Mean nearest-neighbour distance and work function for a set of films that contain carbon

This table contains 7 films that contain carbon together with their mean nearest-neighbour distance and work function, each calculated with PBE as implemented in the unnamed plane-wave code.

| crystal | crystal structure | film | mean nearest-neighbour distance (Å) | work function (eV) |
|---|---|---|---|---|
| HfC(110) | rock salt | 6.6 Å | 2.17 | 3.296 |
| Ge2PbC(11-20) | P-6m2 | 3.9 Å | 2.11 | 4.298 |
| HfTaC2(11-20) | R-3m | 8.0 Å | 2.18 | 3.690 |
| TiTaC2(11-20) | R-3m | 9.4 Å | 2.13 | 3.996 |
| Si2GeC(11-20) | P3m1 | 5.2 Å | 2.00 | 4.935 |
| Ti2AlC(11-20) | P6_3/mmc | 4.6 Å | 2.22 | 3.739 |
| WMoC(100) | I-4m2 | 8.6 Å | 2.08 | 4.315 |

With 2.22 Å, the mean nearest-neighbour distance of Ti2AlC(11-20) is the largest in the set. With 2.00 Å, that of Si2GeC(11-20) is the smallest. A larger mean nearest-neighbour distance is mostly accompanied by a smaller work function in this table. Although the mean nearest-neighbour distance of Ti2AlC(11-20) (2.22 Å) is larger than that of HfC(110) (2.17 Å), the work function of Ti2AlC(11-20) (3.739 eV) is larger than that of HfC(110) (3.296 eV).